Calculated minimum direct gap and effective hole mass for crystals that contain silicon

Below are the calculated minimum direct gap and effective hole mass of 7 crystals that contain silicon. The calculations used PBEsol as implemented in CP2K. Structural relaxation was carried out in advance with PBE, and the values were calculated for those structures. The mean atomic mass depends only on the formula of a crystal and is therefore not part of the calculated results.

| crystal | structure | mean atomic mass (u) | minimum direct gap (eV) | hole mass (mₑ) |
|---|---|---|---|---|
| ScGaSi2O7 | C2 | 25.7 | 3.848 | 2.17 |
| LuTaSi2O8 | I-4 | 45.0 | 3.419 | 1.52 |
| Si7GeC8 | R3m | 22.8 | 2.703 | 0.65 |
| SiGe5N8 | F-43m | 35.9 | 1.783 | 0.70 |
| Si13Ge3 | Cm | 36.4 | 0.857 | 0.19 |
| Si13Ge3 | Pm | 36.4 | 0.696 | 0.18 |
| SiGe | C2/m | 50.4 | 0.552 | 0.13 |

In most pairs of crystals, the one with the larger minimum direct gap also has the larger effective hole mass. The comparison of Si7GeC8 with SiGe5N8 runs against the tendency: the minimum direct gap of Si7GeC8 is larger (2.703 eV against 1.783 eV), whereas its effective hole mass is smaller (0.65 mₑ against 0.70 mₑ). The largest minimum direct gap in the table belongs to ScGaSi2O7 (3.848 eV), the smallest to SiGe (0.552 eV).